For each of 11 crystals of three elements, the table gives the formation energy, mean nearest-neighbour distance and density as calculated with MACE-MPA-0 in MACE.

| crystal | structure | formation energy (eV/atom) | mean nearest-neighbour distance (Å) | density (g/cm³) |
|---|---|---|---|---|
| PdRuSi4 | R-3m | −0.2658 | 2.4597 | 5.6 |
| Ti3V5Cr16 | P-43m | −0.0233 | 2.5229 | 6.6 |
| Ta2Al3C4 | P6_3/mmc | −0.3169 | 2.0433 | 8.0 |
| Al2BiSb | P-4m2 | −0.0427 | 2.7180 | 5.1 |
| SrSi6N8 | Imm2 | −1.1575 | 1.7898 | 3.4 |
| TaAl10W | P312 | −0.1761 | 2.7391 | 5.7 |
| AlWN2 | P3m1 | −0.6903 | 1.9014 | 8.9 |
| In4Sb3P | Cm | −0.1243 | 2.7179 | 5.3 |
| Mn2Co21B6 | Fm-3m | −0.1696 | 2.1162 | 8.2 |
| NiCuRu | Imm2 | 0.2127 | 2.5777 | 10.0 |
| Mg2Zn3O5 | I-4m2 | −2.0385 | 1.9956 | 4.4 |

At the top of the formation energy range is NiCuRu with 0.2127 eV/atom, and at the bottom is Mg2Zn3O5 with −2.0385 eV/atom. The formation energy and the mean nearest-neighbour distance tend to move together in this set: crystals with a higher formation energy usually have a larger mean nearest-neighbour distance.

The tendency does not hold for Ti3V5Cr16 and TaAl10W. With −0.0233 eV/atom against −0.1761 eV/atom, Ti3V5Cr16 has the higher formation energy, but its mean nearest-neighbour distance, 2.5229 Å, is smaller than that of TaAl10W, 2.7391 Å. The same kind of exception appears when I compare NiCuRu with Al2BiSb. The formation energy of NiCuRu is 0.2127 eV/atom and that of Al2BiSb is −0.0427 eV/atom, so NiCuRu has the higher formation energy. Even so, the mean nearest-neighbour distance of NiCuRu (2.5777 Å) is smaller than that of Al2BiSb (2.7180 Å).